Calculated formation energy, mean nearest-neighbour distance and density of crystals of three elements

Calculations with MACE-MPA-0 in MACE 0.3.16 gave the formation energy, mean nearest-neighbour distance and density shown below for 18 crystals of three elements. Unlike the other columns, the mean atomic mass is fixed by the formula alone.

<table>
<tr><th>crystal</th><th>structure</th><th>mean atomic mass (u)</th><th>formation energy (eV/atom)</th><th>mean nearest-neighbour distance (Å)</th><th>density (g/cm³)</th></tr>
<tr><td>CoAg2Sn</td><td>Heusler</td><td>98.35</td><td>0.340</td><td>2.83</td><td>9.373</td></tr>
<tr><td>Co7W3Mo3</td><td>R3m</td><td>96.30</td><td>-0.033</td><td>2.46</td><td>12.712</td></tr>
<tr><td>Mn2Ni5Pt</td><td>Cmmm</td><td>74.80</td><td>-0.188</td><td>2.54</td><td>10.217</td></tr>
<tr><td>GaIn2P3</td><td>I-4m2</td><td>65.38</td><td>-0.279</td><td>2.50</td><td>4.391</td></tr>
<tr><td>SrMgH4</td><td>P4/mmm</td><td>19.33</td><td>-0.319</td><td>2.24</td><td>2.556</td></tr>
<tr><td>MnPb2S3</td><td>C2/m</td><td>94.25</td><td>-0.483</td><td>2.82</td><td>6.643</td></tr>
<tr><td>Ta2As3P</td><td>C2/m</td><td>102.94</td><td>-0.485</td><td>2.59</td><td>9.644</td></tr>
<tr><td>Cs2SiP2</td><td>Ibam</td><td>71.17</td><td>-0.499</td><td>2.76</td><td>3.592</td></tr>
<tr><td>LuIr3B2</td><td>P6/mmm</td><td>128.88</td><td>-0.697</td><td>2.34</td><td>16.095</td></tr>
<tr><td>ZnCd3O4</td><td>Cmmm</td><td>58.33</td><td>-1.187</td><td>2.24</td><td>7.571</td></tr>
<tr><td>Y2CuS4</td><td>I4/mmm</td><td>52.80</td><td>-1.290</td><td>2.47</td><td>4.305</td></tr>
<tr><td>Zn3CdO4</td><td>Cm</td><td>46.57</td><td>-1.438</td><td>2.02</td><td>5.746</td></tr>
<tr><td>Y4Sb2O</td><td>I4/mmm</td><td>87.88</td><td>-1.490</td><td>2.69</td><td>5.991</td></tr>
<tr><td>Ca2MgSe3</td><td>Cc</td><td>56.90</td><td>-1.589</td><td>2.69</td><td>2.890</td></tr>
<tr><td>Mg2Cd3O5</td><td>Imm2</td><td>46.58</td><td>-1.766</td><td>2.06</td><td>5.183</td></tr>
<tr><td>RbScO2</td><td>P6_3/mmc</td><td>40.61</td><td>-2.536</td><td>2.27</td><td>3.981</td></tr>
<tr><td>SrTiO3</td><td>P4mm</td><td>36.70</td><td>-3.297</td><td>2.08</td><td>4.936</td></tr>
<tr><td>LaTiO3</td><td>cubic perovskite</td><td>46.95</td><td>-3.344</td><td>2.14</td><td>6.287</td></tr>
</table>

Most crystals with a larger mean nearest-neighbour distance also show a higher mean atomic mass. One exception is Cs2SiP2 against LuIr3B2: Cs2SiP2 has the larger mean nearest-neighbour distance (2.76 Å against 2.34 Å), yet its mean atomic mass is lower (71.17 u against 128.88 u). Of all entries, CoAg2Sn has the largest mean nearest-neighbour distance (2.83 Å). The smallest belongs to Zn3CdO4 (2.02 Å).